# Films with (110) faces: computed surface energy, minimum direct gap and electron affinity

The following table holds the surface energy, minimum direct gap and electron affinity of 12 films with (110) faces. All values come from calculations with PBE in VASP.

```json
[
  {"crystal": "CaSeO3(110)", "crystal structure": "Pnma", "film": "10.3 Å", "surface energy (J/m²)": 0.41, "minimum direct gap (eV)": 4.194, "electron affinity (eV)": 2.021},
  {"crystal": "NaBr(110)", "crystal structure": "rock salt", "film": "8.5 Å", "surface energy (J/m²)": 0.25, "minimum direct gap (eV)": 3.650, "electron affinity (eV)": 2.427},
  {"crystal": "Mg2SO(110)", "crystal structure": "P4/mmm", "film": "9.7 Å", "surface energy (J/m²)": -0.03, "minimum direct gap (eV)": 3.127, "electron affinity (eV)": 2.434},
  {"crystal": "Rb2KScH6(110)", "crystal structure": "Fm-3m", "film": "6.5 Å", "surface energy (J/m²)": 0.24, "minimum direct gap (eV)": 3.013, "electron affinity (eV)": 1.400},
  {"crystal": "LaTaN2F2(110)", "crystal structure": "Cmc2_1", "film": "7.5 Å", "surface energy (J/m²)": 0.79, "minimum direct gap (eV)": 2.721, "electron affinity (eV)": 2.237},
  {"crystal": "Na2Te(110)", "crystal structure": "antifluorite", "film": "7.8 Å", "surface energy (J/m²)": 0.27, "minimum direct gap (eV)": 2.010, "electron affinity (eV)": 2.716},
  {"crystal": "SrS(110)", "crystal structure": "rock salt", "film": "10.7 Å", "surface energy (J/m²)": 0.83, "minimum direct gap (eV)": 1.951, "electron affinity (eV)": 2.076},
  {"crystal": "ZnSe(110)", "crystal structure": "zinc blende", "film": "18.3 Å", "surface energy (J/m²)": 0.31, "minimum direct gap (eV)": 1.487, "electron affinity (eV)": 4.191},
  {"crystal": "GeSe2(110)", "crystal structure": "I-42d", "film": "15.0 Å", "surface energy (J/m²)": 0.39, "minimum direct gap (eV)": 1.414, "electron affinity (eV)": 4.713},
  {"crystal": "InAgS2(110)", "crystal structure": "I-42d", "film": "8.4 Å", "surface energy (J/m²)": 0.34, "minimum direct gap (eV)": 1.201, "electron affinity (eV)": 4.644},
  {"crystal": "Na2LiGaAs2(110)", "crystal structure": "Cmce", "film": "4.6 Å", "surface energy (J/m²)": 0.50, "minimum direct gap (eV)": 1.017, "electron affinity (eV)": 3.030},
  {"crystal": "Mg2Si(110)", "crystal structure": "antifluorite", "film": "9.0 Å", "surface energy (J/m²)": 0.78, "minimum direct gap (eV)": 0.585, "electron affinity (eV)": 3.308}
]
```

In most cases a larger minimum direct gap comes with a smaller electron affinity. Mg2SO(110) departs from this tendency. Its minimum direct gap is larger than that of SrS(110) (3.127 eV against 1.951 eV), but its electron affinity is larger (2.434 eV against 2.076 eV).

Another exception concerns GeSe2(110) and Mg2Si(110). The minimum direct gap of GeSe2(110) reaches 1.414 eV, while that of Mg2Si(110) is 0.585 eV, but the electron affinity of GeSe2(110) is larger at 4.713 eV compared with 3.308 eV for Mg2Si(110). For the 3 crystals that contain selenium, the mean electron affinity is 3.642 eV, compared with 2.697 eV for the rest.